# A table of lattice parameter a and density for crystals of space group P3_221

Calculations with SevenNet-l3i5 in SevenNet provide the lattice parameter a and density of the 8 crystals of space group P3_221 gathered in the table below.

| crystal | a (Å) | density (g/cm³) |
|---|---|---|
| TiO2 | 5.763 | 2.189 |
| AlSbO4 | 5.300 | 3.657 |
| AlBiO4 | 5.274 | 5.076 |
| GeO2 | 5.101 | 4.019 |
| AlPO4 | 5.062 | 2.449 |
| CdTe | 4.620 | 6.162 |
| InNO4 | 4.500 | 4.975 |
| HgSe | 4.490 | 7.995 |

Of the crystals listed, TiO2 has the largest lattice parameter a, 5.763 Å, and HgSe the smallest, at 4.490 Å. The lattice parameter a broadly moves against the density, so that crystals whose density is higher tend to have a lattice parameter a that is smaller. A departure from this tendency is seen for AlBiO4 and AlPO4. Of the two, AlBiO4 has the higher density, 5.076 g/cm³ compared with 2.449 g/cm³, whereas its lattice parameter a, 5.274 Å, is larger than the 5.062 Å of AlPO4.